### Calculated density of states near the Fermi level, distance to the site's neighbours and change in volume per atom of point defects in crystals that contain magnesium

We report here the density of states near the Fermi level, distance to the site's neighbours and change in volume per atom of 10 point defects in crystals that contain magnesium. Each value comes from a PBEsol calculation run in VASP 6.6.1.

```
crystal       crystal structure                                                             defect  DOS within 0.4 eV of the Fermi level (states/eV per atom)  mean distance to neighbours (Å)  change in volume (%)
MgCuPI                     Pmm2                                                             25% Te                                                        0.3                           2.6712                  4.21
MgNiH2                   P4/mmm  Cd-doped, +1% biaxial strain in the (001) plane, cell of 32 atoms                                                        0.2                           2.4993                  1.96
Y2Mg                        R32                                         La-doped, cell of 24 atoms                                                        1.3                           3.4433                  0.70
MgHfB4                     Pmmm                                         Ag-doped, cell of 24 atoms                                                        0.2                           2.5413                  0.50
MgZnAg6                  P4/mmm                                         Cd-doped, cell of 32 atoms                                                        0.3                           2.8944                  0.31
MgCuBi             half-Heusler                                         Te-doped, cell of 24 atoms                                                        0.2                           2.7277                  0.17
Mg2ZnSi2GeP6                 Cm                                                            16.7% S                                                        0.2                           2.3802                  0.13
YMg2B6                     Cmmm                                         Lu-doped, cell of 36 atoms                                                        0.2                           2.5655                 -0.78
MgAl4                       P-1                                         Zn-doped, cell of 35 atoms                                                        0.4                           2.8682                 -1.22
Li3Mg3Ag2                  Amm2                                                           16.7% Au                                                        0.4                           2.8994                 -3.96
```

Of all entries, Mg2ZnSi2GeP6 with 16.7% S shows the smallest distance to the site's neighbours, 2.3802 Å, and La-doped Y2Mg the largest, 3.4433 Å. When the crystals are compared pairwise, the one with the higher density of states near the Fermi level mostly has the larger distance to the site's neighbours too. An exception is found in MgCuPI with 25% Te and Te-doped MgCuBi. The density of states near the Fermi level is 0.3 states/eV per atom for MgCuPI with 25% Te and 0.2 states/eV per atom for Te-doped MgCuBi, so MgCuPI with 25% Te has the higher density of states near the Fermi level, while its distance to the site's neighbours, 2.6712 Å, is smaller than that of Te-doped MgCuBi, 2.7277 Å.